Lithium-doped crystals: change in volume per atom, substitution energy and distance to the site's neighbours

Here we look at 6 lithium-doped crystals. For each one, the table gives the change in volume per atom, substitution energy and distance to the site's neighbours, calculated with PBEsol using the unnamed plane-wave code.

```
crystal   crystal structure                      defect  change in volume (%)  substitution energy (eV)  mean distance to neighbours (Å)
ZnAlGaO4               Imma  Li-doped, cell of 28 atoms                -0.511                     1.143                             1.97
GeO2                 rutile  Li-doped, cell of 24 atoms                 1.256                     5.788                             1.97
B                      R-3m  Li-doped, cell of 48 atoms                 0.380                     3.752                             2.05
W                       bcc  Li-doped, cell of 32 atoms                -0.600                     1.471                             2.73
AuSn              NiAs type  Li-doped, cell of 32 atoms                -0.709                    -0.375                             2.80
Pb7Te2S5               C2/m  Li-doped, cell of 28 atoms                -2.205                    -0.490                             2.93
```

Among these crystals, the substitution energy is highest for Li-doped GeO2, where it reaches 5.788 eV. It is lowest for Li-doped Pb7Te2S5, at -0.490 eV. In this table, a larger change in volume per atom mostly comes with a higher substitution energy. We should read this as a tendency, since not every pair of crystals follows it. One exception is given by Li-doped ZnAlGaO4 and Li-doped W, with values of change in volume per atom of -0.511 % and -0.600 % and values of substitution energy of 1.143 eV and 1.471 eV. Here the crystal with the larger change in volume per atom, Li-doped ZnAlGaO4, has the lower substitution energy. All defects in this section are neutral. Their energies refer to atoms being exchanged with the pure elements.